**Crystals that contain phosphorus: band gap, elastic constant C11 and elastic constant C44**

The table below lists the band gap, elastic constant C11 and elastic constant C44 of 11 crystals that contain phosphorus. All values were calculated with PBE in the unnamed plane-wave code. PBE usually gives band gaps that are smaller than those measured.

```
crystal     structure  band gap (eV)  C11 (GPa)  C44 (GPa)
Ga7Sb3AsP3         R3          0.419     115.45       34.5
CsAu3PCl         P3m1          0.586      28.98        2.8
Al5AsP4           R3m          1.340     148.50       40.1
Al2SbP           P3m1          0.238     111.07       28.1
Li4CdP2          R-3m          0.711      71.98        6.2
BeSnP2          I-42d          0.907     122.21       61.6
InBPN            P3m1          0.000     233.18       48.0
Ti2GaNi2P         R3m          0.498     256.06       74.3
AlBPN            P3m1          1.290     359.82       80.4
B2PN             P3m1          0.450     441.70      166.2
GaBPN            P3m1          0.418     335.08       84.1
```

The elastic constant C11 ranges from 28.98 GPa for CsAu3PCl to 441.70 GPa for B2PN. The table shows a tendency for the elastic constant C11 to grow as the elastic constant C44 grows. The tendency does not hold for BeSnP2 and Al5AsP4: BeSnP2 has the higher elastic constant C44, 61.6 GPa against 40.1 GPa, but a lower elastic constant C11, 122.21 GPa against 148.50 GPa. The 4 crystals that contain boron have a mean elastic constant C11 of 342.44 GPa. For the others, the mean is 122.04 GPa. The elastic constant C11 decreases at every step of the series AlBPN 359.82 GPa, GaBPN 335.08 GPa, InBPN 233.18 GPa.